Calculated values of the density and lattice parameter a are given below for 9 crystals of space group R3m that contain nitrogen. They were obtained with optB88-vdW, using SIESTA. The mean atomic mass is included for comparison. It is obtained from the formula rather than from the calculations.

<table>
<tr><th>crystal</th><th>mean atomic mass (u)</th><th>density (g/cm³)</th><th>a (Å)</th></tr>
<tr><td>GaBN2</td><td>27</td><td>5.06</td><td>2.92</td></tr>
<tr><td>InBN2</td><td>38</td><td>5.83</td><td>3.10</td></tr>
<tr><td>LiInNCl</td><td>43</td><td>4.37</td><td>3.52</td></tr>
<tr><td>GaInN2</td><td>53</td><td>6.25</td><td>3.41</td></tr>
<tr><td>AlIn4N5</td><td>56</td><td>6.06</td><td>3.50</td></tr>
<tr><td>InCuNCl</td><td>57</td><td>5.83</td><td>3.52</td></tr>
<tr><td>InAgNCl</td><td>68</td><td>6.25</td><td>3.56</td></tr>
<tr><td>BaHfN2</td><td>86</td><td>7.18</td><td>3.67</td></tr>
<tr><td>InAuNCl</td><td>90</td><td>8.21</td><td>3.53</td></tr>
</table>

Of all entries, the density of InAuNCl is the highest, with 8.21 g/cm³. The density of LiInNCl is the lowest, with 4.37 g/cm³. The mean atomic mass tends to be higher where the density is higher. An exception is provided by GaInN2 and InCuNCl. The density is higher for GaInN2, at 6.25 g/cm³ compared with 5.83 g/cm³, yet the mean atomic mass of GaInN2 is lower, at 53 u compared with 57 u. InCuNCl is the less dense of the two even though its atoms are heavier. The reason is that they take up more room: the volume per atom is 16.21 Å³ for InCuNCl, against 14.12 Å³ for GaInN2. In the series InCuNCl 5.83 g/cm³, InAgNCl 6.25 g/cm³, InAuNCl 8.21 g/cm³, in which a single element is replaced by the next one down its group, the density rises at each step.